The effective hole mass and band gap of sheets that contain sulfur

Using SCAN in VASP 6.6.1, the effective hole mass and band gap were calculated for 7 sheets that contain sulfur, and these values make up the table below. For the structures, I used geometries that had been relaxed earlier with r2SCAN+D3(BJ).

\begin{tabular}{lrrr}
\hline
crystal & form & hole mass (mₑ) & band gap (eV) \\
\hline
W2MoS6 & single layer & 0.528 & 1.802 \\
HfPt2S6 & 2 layers & 0.999 & 1.629 \\
WS2 & 2 layers & 0.945 & 1.481 \\
Sn4Se7S & 2 layers & 0.347 & 1.009 \\
WMoSe2S2 & 2 layers & 1.198 & 0.943 \\
MoSeS & 2 layers & 1.280 & 0.833 \\
Bi2Sb2Te5S & 2 layers & 0.346 & 0.527 \\
\hline
\end{tabular}

There is no clear link between the effective hole mass and the band gap in the data collected here. Among the 3 crystals that contain selenium, the band gap averages 0.928 eV, whereas the other crystals average 1.360 eV.